We calculated the maximum gap near the Fermi level and maximum atomic spin moment of 6 manganese-doped crystals with PBEsol, using CP2K. The table shows the results. All structures used here had first been relaxed with r2SCAN.

```
crystal   crystal structure                      defect  max. gap near the Fermi level (eV)  max. spin moment of an atom (μB)
ZnS                  P6_3mc  Mn-doped, cell of 36 atoms                                1.50                              4.63
InGaZnO4                R3m  Mn-doped, cell of 49 atoms                                1.18                              3.90
CaF2               fluorite  Mn-doped, cell of 24 atoms                                3.88                              4.95
PbTiO3                 P4mm  Mn-doped, cell of 40 atoms                                1.27                              2.75
Na2MoO4              spinel  Mn-doped, cell of 28 atoms                                1.18                              4.56
PbTe              rock salt  Mn-doped, cell of 32 atoms                                0.51                              4.81
```

Comparing the maximum atomic spin moment with the maximum gap near the Fermi level across the table reveals no clear pattern. Among these crystals, the maximum gap near the Fermi level is largest for Mn-doped CaF2 (3.88 eV) and smallest for Mn-doped PbTe (0.51 eV).